HISS calculations in the unnamed code give the mean nearest-neighbour distance, Young's modulus, Poisson's ratio and Debye temperature of the 8 crystals of three elements listed here.

```
crystal     structure  mean nearest-neighbour distance (Å)  Young's modulus (GPa)  Poisson's ratio  elastic Debye temperature (K)
CsBaBr3          Pnma                                3.296                  16.18            0.310                            118
TiAlPt2        P4/mmm                                2.654                 260.94            0.302                            374
BaMgAl3         I-4m2                                2.899                  93.91            0.181                            394
TiNiGe   half-Heusler                                2.415                 252.64            0.260                            519
In3BN4          P-43m                                1.826                 250.71            0.290                            537
VSnO4            Cmmm                                1.926                 342.41            0.286                            706
TaV3C4          Pm-3m                                2.100                 632.00            0.206                            866
Ti2VC3           Immm                                2.093                 568.85            0.201                           1033
```

The Debye temperature mostly rises with the Young's modulus: a higher Young's modulus tends to mean a higher Debye temperature. Against this tendency, TiAlPt2 has a higher Young's modulus than In3BN4 (260.94 GPa against 250.71 GPa) and yet a lower Debye temperature (374 K against 537 K).